Calculations with HSE06 in VASP 6.6.1 gave the band gaps of 18 crystals of three elements. These values are collected in the table. Before these calculations, the structures had been relaxed with PBE. Unlike the other columns, the mean atomic mass is fixed by the formula. It was not calculated.

\begin{tabular}{lrr}
\hline
crystal & mean atomic mass (u) & band gap (eV) \\
\hline
CsK3Cl4 (Pm-3m) & 49.00 & 5.91 \\
Zr3TiO8 (I-42m) & 37.46 & 5.02 \\
NaTaO3 (R3c) & 50.39 & 4.07 \\
GeSnO4 (F-43m) & 42.56 & 3.68 \\
Ca3PCl3 (Pm-3m) & 36.79 & 2.84 \\
MgZn5O6 (Cm) & 37.27 & 2.76 \\
ZnIn2S4 (spinel) & 60.47 & 2.25 \\
Al4As3P (Pmm2) & 45.46 & 2.03 \\
CdPbS2 (P3m1) & 95.93 & 1.91 \\
AlIn4P5 (I-4) & 64.11 & 1.72 \\
ZrPtGe (half-Heusler) & 119.64 & 1.55 \\
ZnCdO2 (P3m1) & 52.45 & 1.44 \\
SiSnP2 (P3m1) & 52.19 & 1.35 \\
HfVO4 (P-4m2) & 48.90 & 1.26 \\
CdHgS2 (R3m) & 94.28 & 1.05 \\
CaMg2Bi2 (P-3m1) & 101.33 & 0.94 \\
HgCdTe2 (P3m1) & 142.05 & 0.45 \\
Ge4SnTe5 (I4/mmm) & 104.72 & 0.32 \\
\hline
\end{tabular}

CsK3Cl4 has the largest band gap in the table, at 5.91 eV. Ge4SnTe5 has the smallest, at 0.32 eV. Where the mean atomic mass is higher, the band gap is mostly smaller. CsK3Cl4 is an exception. Its mean atomic mass is higher than that of MgZn5O6, 49.00 u against 37.27 u. Yet its band gap is larger, 5.91 eV against 2.76 eV. The tendency fails for ZnIn2S4 and HfVO4 too. With 60.47 u against 48.90 u, ZnIn2S4 has the higher mean atomic mass. Its band gap, 2.25 eV, is larger than the 1.26 eV found for HfVO4. CsK3Cl4 and HfVO4 have nearly the same mean atomic mass, 49.00 u and 48.90 u. Their band gap differs clearly, 5.91 eV against 1.26 eV.